Density, formation energy and mean nearest-neighbour distance across crystals that contain boron

Calculations with PBEsol in SIESTA 5.4.2 supplied the density, formation energy and mean nearest-neighbour distance shown for the 12 crystals that contain boron in this table. No calculation lies behind the mean atomic mass, which is determined by the composition given in the formula.

```
crystal     structure  density (g/cm³)  formation energy (eV/atom)  mean atomic mass (u)  mean nearest-neighbour distance (Å)
Pt4B3            C2/c             16.6                     -0.1187                 116.1                                2.175
YPd3B           Pm-3m              9.0                     -0.6507                  83.8                                2.306
InB4Sb5            Cm              6.1                      0.3923                  76.7                                2.336
ScZn3B          Pm-3m              5.9                      0.1744                  50.4                                2.236
In2BAs2N         P3m1              5.8                     -0.0009                  67.4                                2.112
LiAgB2Te4         I-4              5.7                      0.0092                  80.9                                2.408
K3Ta3B2O12      P-62m              5.5                     -2.7971                  43.7                                1.844
BAsO4             I-4              3.7                     -1.6848                  25.0                                1.519
Sc2AlB3N6        P31m              3.4                     -1.1101                  19.4                                1.677
Al3BN4             Pm              3.3                     -1.4494                  18.5                                1.737
B2PN             P3m1              3.1                     -0.4730                  16.7                                1.694
Al2B3P4N           Cm              2.4                     -0.2020                  22.4                                1.871
```

Of the crystals in the table, LiAgB2Te4 has the largest mean nearest-neighbour distance, at 2.408 Å, and BAsO4 has the smallest, at 1.519 Å. Sorting the table by mean atomic mass shows the mean nearest-neighbour distance changing in the same direction in most cases, if not in all. Among the crystals that break the pattern are Pt4B3 and InB4Sb5, where a higher mean atomic mass for Pt4B3 (116.1 u against 76.7 u) goes with a smaller mean nearest-neighbour distance (2.175 Å against 2.336 Å).

Calculations of this kind do not show whether all of these crystals can actually be made, and some of them exist only on paper.